# Table of density, formation energy and mean nearest-neighbour distance for crystals of space group R32 that contain antimony

The table holds calculated density, formation energy and mean nearest-neighbour distance. It covers 15 crystals of space group R32 that contain antimony. The method is PBE, and the program is VASP.

```
crystal      density (g/cm³)  formation energy (eV/atom)  mean nearest-neighbour distance (Å)
Au5Sb                   15.9                        0.03                                 2.91
Ta3Nb3Sb2               11.9                       -0.19                                 2.72
Au3Pb2Sb3O8              9.7                       -0.55                                 2.28
Ba2Au3Sb3O8              8.5                       -1.02                                 2.27
Sr2Au3Sb3O8              8.3                       -1.06                                 2.26
LaLu2SbO6                8.0                       -2.89                                 2.20
Ca2Au3Sb3O8              7.9                       -1.03                                 2.23
LaFe2SbO6                6.7                       -1.72                                 2.05
Zn5Sb                    6.3                        0.09                                 2.67
LaAl2SbO6                6.2                       -2.63                                 2.01
CrSbO3                   5.9                       -1.40                                 2.09
LaSc2SbO6                5.5                       -2.85                                 2.14
K3ZnHg2Sb3               4.9                       -0.37                                 3.07
K3Zn2HgSb3               4.4                       -0.38                                 3.03
Li5Sb                    2.4                       -0.32                                 2.88
```

The mean nearest-neighbour distance ranges from 2.01 Å for LaAl2SbO6 to 3.07 Å for K3ZnHg2Sb3. Where the mean nearest-neighbour distance is larger, the formation energy is usually higher too. K3ZnHg2Sb3 and Zn5Sb run against this tendency. The mean nearest-neighbour distance of K3ZnHg2Sb3 is larger, at 3.07 Å against 2.67 Å. Yet its formation energy is lower, at -0.37 eV/atom against 0.09 eV/atom.